Calculated maximum atomic spin moment and density of states near the Fermi level of carbon-doped crystals that contain nitrogen

This table gives maximum atomic spin moment and density of states near the Fermi level for 6 carbon-doped crystals that contain nitrogen. The values are not measured. They were calculated with PBEsol, using VASP.

\begin{tabular}{lrrrr}
\hline
crystal & crystal structure & defect & max. spin moment of an atom (μB) & DOS within 0.4 eV of the Fermi level (states/eV per atom) \\
\hline
Hf4CrN5 & I4/m & C-doped, cell of 30 atoms & 2.2 & 0.38 \\
Fe3N & P6\_322 & C-doped, cell of 24 atoms & 2.0 & 0.91 \\
Mn2Co2N & Cmmm & C-doped, cell of 25 atoms & 2.4 & 0.87 \\
Ti3CrN4 & P4/mmm & C-doped, cell of 32 atoms & 2.2 & 0.44 \\
Hf3VN4 & Cmmm & C-doped, cell of 32 atoms & 1.2 & 0.36 \\
Co3CuN & Pm-3m & C-doped, cell of 40 atoms & 1.3 & 1.13 \\
\hline
\end{tabular}

Among these crystals, the maximum atomic spin moment ranges from 1.2 μB for C-doped Hf3VN4 to 2.4 μB for C-doped Mn2Co2N. Knowing the maximum atomic spin moment of a crystal in this table does not tell us much about its density of states near the Fermi level.